The table lists formation energies for 7 crystals that contain niobium, calculated with PBE in CP2K. Only the mean atomic mass is not a calculated quantity, as it is set by the formula.

| crystal | structure | formation energy (eV/atom) | mean atomic mass (u) |
|---|---|---|---|
| SrTa2NbC6 | Cm | 0.1061 | 61.4 |
| NbGe2 | P6_222 | -0.3137 | 79.4 |
| Ta3NbO8 | P4/mmm | -2.3725 | 63.6 |
| ZrNbP | Pnma | -0.8545 | 71.7 |
| Ti2TaNbAl4Ru8 | I4/mmm | -0.7306 | 80.4 |
| Ti2TaNbSi8 | Pmm2 | -0.4347 | 49.5 |
| Ta2NbSi4Ge2 | C2 | -0.4118 | 79.2 |

Sorting by the formation energy gives no clear trend in the mean atomic mass. Of all entries, SrTa2NbC6 has the highest formation energy, at 0.1061 eV/atom, and Ta3NbO8 the lowest, at -2.3725 eV/atom.